For 9 crystals of space group R-3m that contain molybdenum, the elastic constant C33, elastic constant C11 and minimum optical phonon frequency given below were calculated with EAM, using LAMMPS. The column of mean atomic mass depends only on the formula of each crystal, not on the calculations.

| crystal | C33 (GPa) | mean atomic mass (u) | C11 (GPa) | min. optical phonon at Γ (cm⁻¹) |
|---|---|---|---|---|
| ZrTaW2Mo4 | 396 | 128.0 | 384.85 | 111.3 |
| TiMo3 | 357 | 83.9 | 349.53 | 134.4 |
| Ta2W4Mo | 426 | 170.5 | 429.27 | 113.4 |
| Ta3Mo2 | 349 | 146.9 | 339.04 | 117.5 |
| TiTaW2Mo4 | 401 | 122.5 | 395.25 | 109.8 |
| Ta2Mo3 | 363 | 129.9 | 368.94 | 128.7 |
| Ti3Mo2 | 268 | 67.1 | 257.28 | 172.5 |
| W2Mo5 | 465 | 121.1 | 469.34 | 149.9 |
| TaW6Mo | 479 | 172.5 | 476.30 | 114.5 |

Without exception, the crystals stand in the same order whether arranged by elastic constant C11 or by elastic constant C33.